### Calculated mean nearest-neighbour distance and bulk modulus of crystals of space group Pmm2

The table below lists the mean nearest-neighbour distance and bulk modulus of 16 crystals of space group Pmm2, all calculated at the MACE-MPA-0 level with MACE 0.3.16.

\begin{tabular}{lrr}
\hline
crystal & mean nearest-neighbour distance (Å) & bulk modulus (GPa) \\
\hline
HfNb2VN4 & 2.1716 & 252.6 \\
FeCo7 & 2.4804 & 178.7 \\
ZrVCu6 & 2.5779 & 132.1 \\
AlInSbAs & 2.6047 & 51.8 \\
In2Cd3Pt3 & 2.8443 & 99.3 \\
MgZnHg2Se4 & 2.6067 & 43.7 \\
FeNiPdPt & 2.6481 & 200.2 \\
Fe2CoNi4Pt & 2.5168 & 207.4 \\
CoNi2Cu & 2.4751 & 183.2 \\
MnCoNiPd & 2.5169 & 162.8 \\
NbCrSiC & 2.2228 & 215.3 \\
In3As2P & 2.6258 & 58.3 \\
Mn2FeCu4Pt & 2.6072 & 145.5 \\
AlGa3Bi3P & 2.6369 & 47.0 \\
MnCoCuPd & 2.5339 & 145.7 \\
Ni2CuSn & 2.6108 & 142.0 \\
\hline
\end{tabular}

There is a general tendency for the bulk modulus to be lower in those crystals whose mean nearest-neighbour distance is larger. Compare FeNiPdPt with ZrVCu6: the mean nearest-neighbour distance is larger for FeNiPdPt (2.6481 Å, against 2.5779 Å), whereas the bulk modulus is higher (200.2 GPa, against 132.1 GPa).